For 12 crystals of space group Pm, the minimum optical phonon frequency and density were obtained from PBE calculations carried out in CP2K 2026.2, and the results are compiled below.

```
crystal      min. optical phonon at Γ (cm⁻¹)  density (g/cm³)
WSnO5                                −115.91             6.57
GaInTeS                               −95.16             4.60
Cd4Te2SeS                              24.24             5.26
Pt3IrSi4                               35.55            12.24
In4SbAs2P                              42.83             5.15
Ge2TeS                                 54.44             4.83
Si5Sn3                                 54.63             3.98
AlIn3As3P                              57.29             4.77
Al4SbAs2P                              59.68             3.48
Ni3PtSiGe3                             90.13             8.96
Ti2CoCu                               103.54             6.56
HfTi3Si2Ge2                           110.95             6.72
```

No clear relation between density and minimum optical phonon frequency is apparent in this set. Calculated with PBE, volumes typically exceed the measured ones a little, so the densities fall slightly short. A negative frequency in the table is to be read as an imaginary one, and it signifies that the structure is unstable in this form.